The table lists density, effective electron mass and mean nearest-neighbour distance for 11 crystals that contain cadmium, calculated with r2SCAN in the unnamed plane-wave code. The mean atomic mass in the table comes from the formula of each crystal rather than from the calculations.

| crystal | density (g/cm³) | electron mass (mₑ) | mean atomic mass (u) | mean nearest-neighbour distance (Å) |
|---|---|---|---|---|
| Mg3Zn2CdSe3S3 (P31m) | 3.79 | 0.18 | 54 | 2.4235 |
| CdAg2SiS4 (I-42m) | 4.51 | 0.21 | 61 | 2.2945 |
| CdS (wurtzite) | 4.72 | 0.16 | 72 | 2.5442 |
| CdCu2SiSe2S2 (Fmm2) | 4.92 | 0.17 | 61 | 2.2778 |
| MgCd3Se4 (P-43m) | 4.99 | 0.14 | 85 | 2.6074 |
| MgCd4Te5 (R3m) | 5.28 | 0.11 | 111 | 2.8268 |
| Zn3CdTe4 (P6_3mc) | 5.64 | 0.11 | 102 | 2.6732 |
| Zn3CdO4 (P-4m2) | 6.05 | 0.13 | 47 | 2.0026 |
| Mg2Cd3Sn3O8 (C2) | 6.08 | 1.04 | 54 | 2.0620 |
| CdSn2O3 (C2/m) | 6.21 | 0.44 | 66 | 2.1589 |
| Cd5Hg2Te6Se (Imm2) | 6.25 | 0.05 | 129 | 2.7871 |

The largest effective electron mass in the table belongs to Mg2Cd3Sn3O8 (1.04 mₑ), the smallest to Cd5Hg2Te6Se (0.05 mₑ). As a rule, though not without exceptions, the effective electron mass is smaller for crystals whose mean nearest-neighbour distance is larger. The tendency does not hold for Mg3Zn2CdSe3S3 and Zn3CdO4. Although the mean nearest-neighbour distance of Mg3Zn2CdSe3S3 is larger (2.4235 Å compared with 2.0026 Å), its effective electron mass of 0.18 mₑ is larger than the 0.13 mₑ of Zn3CdO4. The 3 crystals that contain oxygen have a mean effective electron mass of 0.54 mₑ, compared with 0.14 mₑ for the others.